Density of states near the Fermi level and work function across single layers

So what we're looking at is density of states near the Fermi level and work function for 13 single layers, all calculated with PBE in GPAW. One thing to keep in mind: the structures were relaxed beforehand with a different method, PBE+D3(BJ).

```
crystal    DOS within 0.2 eV of the Fermi level (states/eV per atom)  work function (eV)
TaNbPdSe6                                                       0.17               5.155
ZrTe2                                                           0.33               4.743
VMn3O8                                                          0.28               6.678
TaNbPdS6                                                        0.16               5.604
TaS2                                                            0.49               5.072
WTe2                                                            0.17               4.356
Hf3TaSe7S                                                       0.33               4.971
TaWSe4                                                          0.56               5.279
PtTe                                                            0.60               4.508
ZrTaS4                                                          0.36               5.254
TiSnSe3S                                                        0.21               5.684
HfNbSe4                                                         0.43               5.004
In2Te3                                                          0.40               5.313
```

Work function and density of states near the Fermi level don't seem to be connected in any clear way for these crystals. For the work function, the 4 crystals that contain tellurium give a mean of 4.730 eV, and all the others a mean of 5.411 eV. For TaNbPdSe6 and TaS2 the work function hardly differs (5.155 eV and 5.072 eV), while the density of states near the Fermi level clearly does (0.17 states/eV per atom and 0.49 states/eV per atom).